We calculated the effective electron mass and mean nearest-neighbour distance of 7 crystals of space group P3m1 that contain chlorine with PBEsol in GPAW, and the results are listed below.

```json
[
  {"crystal": "CsTiTlCl6", "electron mass (mₑ)": 2.233, "mean nearest-neighbour distance (Å)": 2.5517},
  {"crystal": "NaAgCl2", "electron mass (mₑ)": 0.368, "mean nearest-neighbour distance (Å)": 2.7524},
  {"crystal": "Ca2SbCl", "electron mass (mₑ)": 0.337, "mean nearest-neighbour distance (Å)": 2.8679},
  {"crystal": "Cu2ICl", "electron mass (mₑ)": 0.185, "mean nearest-neighbour distance (Å)": 2.3744},
  {"crystal": "Cu4BrCl3", "electron mass (mₑ)": 0.183, "mean nearest-neighbour distance (Å)": 2.3057},
  {"crystal": "CuAgCl2", "electron mass (mₑ)": 0.178, "mean nearest-neighbour distance (Å)": 2.3318},
  {"crystal": "Cu2BrCl", "electron mass (mₑ)": 0.163, "mean nearest-neighbour distance (Å)": 2.3211}
]
```

Looking down the effective electron mass column, the largest value belongs to CsTiTlCl6 (2.233 mₑ) and the smallest to Cu2BrCl (0.163 mₑ). A larger mean nearest-neighbour distance mostly goes with a larger effective electron mass here, although the trend is not strict. Not all crystals follow this pattern. The mean nearest-neighbour distance is larger for Ca2SbCl (2.8679 Å) than for CsTiTlCl6 (2.5517 Å), whereas the effective electron mass of Ca2SbCl (0.337 mₑ) is smaller than that of CsTiTlCl6 (2.233 mₑ). If we split the table, the 4 crystals that contain copper come to a mean effective electron mass of 0.177 mₑ, against 0.979 mₑ for all others.